Listed below are 12 crystals that contain hafnium together with their band gap and mean nearest-neighbour distance, as obtained from calculations with vdW-DF in SIESTA 5.4.2. No calculation is involved in the mean atomic mass, which is fixed by the chemical formula.

| crystal | structure | mean atomic mass (u) | band gap (eV) | mean nearest-neighbour distance (Å) |
|---|---|---|---|---|
| HfWO5 | Cc | 63.2 | 2.30 | 1.88 |
| ZrHfTi2O8 | C222 | 41.1 | 2.11 | 2.02 |
| Zr2HfTiO8 | Amm2 | 44.7 | 2.64 | 2.02 |
| ZrHf2VO8 | Cmmm | 52.3 | 0.00 | 2.04 |
| Hf2NbWO8 | Pm | 63.5 | 0.00 | 2.05 |
| Zr3HfO8 | P-42m | 48.3 | 4.05 | 2.08 |
| HfSn3O8 | P-42m | 55.2 | 1.17 | 2.08 |
| HfTaC2 | P-4m2 | 95.9 | 0.00 | 2.13 |
| Sr2HfRuO6 | I4/m | 55.1 | 0.00 | 2.17 |
| Hf4NbN5 | I4/mmm | 87.7 | 0.00 | 2.26 |
| HfTaC2 | P2/m | 95.9 | 0.00 | 2.28 |
| HfS2 | Pca2_1 | 80.9 | 1.30 | 2.55 |

The crystals HfS2 and HfWO5 mark the two ends of the range in mean nearest-neighbour distance, with 2.55 Å and 1.88 Å, respectively. Ordering the crystals by mean atomic mass shows that the mean nearest-neighbour distance mostly follows. Those with a higher mean atomic mass usually have a larger mean nearest-neighbour distance. The trend does not hold for all pairs. The mean atomic mass of HfWO5 is higher than that of Zr3HfO8 (63.2 u against 48.3 u), but its mean nearest-neighbour distance is smaller (1.88 Å against 2.08 Å). Hf2NbWO8 and Sr2HfRuO6 also depart from the tendency. The mean atomic mass of Hf2NbWO8 is higher (63.5 u compared with 55.1 u), but its mean nearest-neighbour distance is smaller, at 2.05 Å against 2.17 Å for Sr2HfRuO6.